Results for crystals of space group P-42m that contain sulfur: Poisson's ratio, band gap and lattice parameter c

We report the Poisson's ratio, band gap and lattice parameter c of 9 crystals of space group P-42m that contain sulfur. All values were computed with PBEsol in VASP 6.6.1.

```
crystal    Poisson's ratio  band gap (eV)   c (Å)
Cd4Te2SeS             0.36            0.4  6.2083
Hg4TeSe2S             0.38            0.0  6.1600
Cd4TeSe2S             0.36            0.4  6.1293
LiNbAg2S4             0.28            1.5  6.0967
Li2NbAgS4             0.27            2.1  5.8068
Zn4Te2SeS             0.30            0.9  5.7686
Zn4TeSe2S             0.31            1.0  5.6829
Zn4TeSeS2             0.31            1.1  5.6057
ZnIn2S4               0.27            1.5  5.3595
```

Moving one element down its group gives Zn4TeSe2S 0.31, Cd4TeSe2S 0.36, Hg4TeSe2S 0.38. The Poisson's ratio increases steadily. A higher Poisson's ratio usually goes with a smaller band gap in this set.

Compare Zn4TeSeS2 with Zn4Te2SeS. The Poisson's ratio is higher for Zn4TeSeS2 (0.31 against 0.30). The band gap is larger for Zn4TeSeS2 (1.1 eV against 0.9 eV). Averaged over the 6 crystals that contain selenium, the Poisson's ratio is 0.34. The other crystals give a mean of 0.27. The band gaps here come from PBEsol. Such values are usually smaller than measured ones.